This table summarises the electron affinity, ionisation energy and minimum direct gap of 9 films with (11-20) faces. Each value comes from a WC calculation run in SIESTA 5.4.2. The geometries used here were obtained from an earlier relaxation with PBE.

| crystal | crystal structure | film | electron affinity (eV) | ionisation energy (eV) | minimum direct gap (eV) |
|---|---|---|---|---|---|
| LaYO3(11-20) | P3m1 | 3.8 Å | 0.889 | 4.283 | 3.63 |
| BN(11-20) | wurtzite | 6.4 Å | 2.959 | 6.531 | 3.94 |
| Sn2Pb3SeS4(11-20) | R3m | 8.5 Å | 3.320 | 4.413 | 1.14 |
| Al2In3As2P3(11-20) | R3m | 4.1 Å | 3.513 | 5.444 | 2.03 |
| MgZn2HgO4(11-20) | P3m1 | 5.0 Å | 3.914 | 5.179 | 1.33 |
| LiNbO3(11-20) | R3c | 7.8 Å | 4.188 | 7.133 | 2.95 |
| ZnAlInO4(11-20) | R3m | 4.9 Å | 4.420 | 5.665 | 1.30 |
| InCuSeS(11-20) | P3m1 | 6.0 Å | 4.630 | 5.113 | 0.52 |
| GaAlP2(11-20) | R3m | 5.8 Å | 4.967 | 5.418 | 0.46 |

In terms of electron affinity, the extremes are GaAlP2(11-20) (4.967 eV) and LaYO3(11-20) (0.889 eV). Crystals with a larger electron affinity generally have a smaller minimum direct gap, although the trend is not without exceptions. LiNbO3(11-20) and Sn2Pb3SeS4(11-20) go against this tendency. LiNbO3(11-20) has the larger electron affinity (4.188 eV against 3.320 eV), yet its minimum direct gap is larger (2.95 eV against 1.14 eV).